### Crystals that contain aluminium: computed effective hole mass and density

Each row is one of 15 crystals that contain aluminium. The columns hold the effective hole mass and density. We calculated them in VASP with PBEsol. Calculations like these do not tell us whether all of these crystals can be made. Some exist only on paper.

| crystal | hole mass (mₑ) | density (g/cm³) |
|---|---|---|
| TiMnAl2O6 (R3) | 3.4 | 4.393 |
| Al2Ag2S3O (C2) | 1.9 | 4.000 |
| YAl2InO6 (R3) | 1.6 | 5.385 |
| YSc2AlGa4N8 (I-4m2) | 1.4 | 4.858 |
| AlGaB2N4 (Cm) | 0.7 | 4.380 |
| Al2InP2N (Imm2) | 0.5 | 3.725 |
| AlGa2P2N (Cm) | 0.5 | 4.007 |
| YSc3Al2N6 (Pm) | 0.5 | 4.411 |
| Y2Al3N5 (R-3m) | 0.4 | 5.112 |
| AlGaAg2S4 (I-42m) | 0.4 | 4.404 |
| Al2GaIn3P6 (P3m1) | 0.3 | 3.968 |
| Al6Sb3As2P (Cm) | 0.2 | 3.834 |
| AlGa3In2As3P3 (Cm) | 0.2 | 4.709 |
| Al2GaIn2As5 (Imm2) | 0.1 | 4.869 |
| Al2In4As5P (Cm) | 0.1 | 4.922 |

The highest density belongs to YAl2InO6 (5.385 g/cm³). The lowest density belongs to Al2InP2N (3.725 g/cm³). There is no clear link between the effective hole mass and the density here. The 4 crystals that contain yttrium have a mean density of 4.941 g/cm³. For the others the mean is 4.292 g/cm³.